Films with (110) faces, calculated electron affinity and band gap

Below are 6 films with (110) faces with their electron affinity and band gap. All values were calculated with PW91 using GPAW. The geometries come from a prior relaxation with r2SCAN.

\begin{tabular}{lrrrr}
\hline
crystal & crystal structure & film & electron affinity (eV) & band gap (eV) \\
\hline
TiO2(110) & rutile & 16.2 Å & 5.6 & 1.694 \\
CdGeAs2(110) & I-42d & 4.3 Å & 4.3 & 0.943 \\
ZrGeTe4(110) & Cmc2\_1 & 11.6 Å & 4.1 & 0.460 \\
AlSb(110) & zinc blende & 11.0 Å & 4.1 & 0.642 \\
SiGeO4(110) & C222\_1 & 14.9 Å & 3.7 & 4.346 \\
SrCaOsH6(110) & F-43m & 7.8 Å & 2.4 & 1.655 \\
\hline
\end{tabular}

Band gap does not follow electron affinity in any clear way across these crystals. Of all entries, SiGeO4(110) has the largest band gap, at 4.346 eV, and ZrGeTe4(110) the smallest, at 0.460 eV.